Calculated mean nearest-neighbour distance and maximum atomic spin moment of films that contain platinum

For 11 films that contain platinum, the mean nearest-neighbour distance and maximum atomic spin moment were calculated with PBEsol, using VASP, and are summarised in the table.

| crystal | crystal structure | film | mean nearest-neighbour distance (Å) | max. spin moment of an atom (μB) |
|---|---|---|---|---|
| Al3Co5Pt2(110) | – | 10 Å, Pt at the surface | 2.4471 | 1.4 |
| FeCo2Pt(110) | Pmmm | 6.3 Å | 2.4526 | 2.9 |
| FePt2Mo(110) | P4/mmm | 5.7 Å | 2.6484 | 3.1 |
| Fe2Ni3Pt(110) | P4/mmm | 7.3 Å | 2.4288 | 2.9 |
| FeNi2Pt(110) | Imma | 4.2 Å | 2.4451 | 3.0 |
| FePt(110) | P4/mmm | 3.8 Å | 2.5511 | 3.1 |
| NiPdPt3(100) | – | 8 Å, Ni at the surface | 2.5751 | 0.8 |
| VPt3(111) | Cu3Au type | 6.7 Å | 2.6713 | 1.2 |
| Fe2NiPt(110) | Pmmm | 6.3 Å | 2.4800 | 2.9 |
| CoPt(10-10) | R-3m | 3.8 Å | 2.4727 | 2.0 |
| Ni2Pt(10-11) | P-3m1 | 4.3 Å | 2.3828 | 0.8 |

No consistent tendency linking the mean nearest-neighbour distance to the maximum atomic spin moment is observed in the table. A similar mean nearest-neighbour distance does not imply a similar maximum atomic spin moment: Al3Co5Pt2(110) and FeCo2Pt(110), with 2.4471 Å and 2.4526 Å, have a maximum atomic spin moment of 1.4 μB and 2.9 μB, respectively.